Crystals of space group R3, computed band gap, formation energy and volume per atom

For 11 crystals of space group R3, band gap, formation energy and volume per atom were calculated with PBEsol, using VASP 6.6.1. The results are tabulated below. Unlike the other columns, mean atomic mass is fixed by the formula.

```
crystal,band gap (eV),formation energy (eV/atom),volume per atom (Å³),mean atomic mass (u)
Ta3MoO6,0.000,-2.12,11.1,73.48
Ti2AlBiO6,0.000,-2.48,11.0,42.77
CoNi3Si4,0.000,-0.58,10.9,43.42
Ti2FeNiO6,0.000,-2.22,10.0,30.63
Al4Pt3Rh,0.000,-1.02,14.2,99.51
Al2GaInSe6,0.193,-0.61,21.8,71.23
NiSiBi2O6,1.081,-1.59,11.1,60.07
In2GeSnO6,1.340,-1.53,12.8,51.70
MgHgSi2S6,1.352,-0.64,18.5,47.34
Li2NbAsO6,2.934,-2.12,10.3,27.77
ScGa2BiO6,2.970,-2.15,11.3,48.94
```

At the top of the volume per atom range is Al2GaInSe6 with 21.8 Å³. At the bottom is Ti2FeNiO6 with 10.0 Å³. The table shows a tendency for mean atomic mass to follow volume per atom. Crystals with a larger volume per atom mostly have a higher mean atomic mass.

The tendency does not hold for MgHgSi2S6 and Ta3MoO6. Despite a larger volume per atom (18.5 Å³ against 11.1 Å³), MgHgSi2S6 has a lower mean atomic mass, 47.34 u against 73.48 u. Averaged over the 7 crystals that contain oxygen, volume per atom is 11.1 Å³. Over the remaining crystals it is 16.4 Å³. Ta3MoO6 (11.1 Å³) and Ti2AlBiO6 (11.0 Å³) are close in volume per atom, yet their mean atomic mass is 73.48 u and 42.77 u. PBEsol tends to give band gaps below the measured values. Not all of these crystals are known to be makeable. Some are purely hypothetical, and these calculations cannot tell which can be made.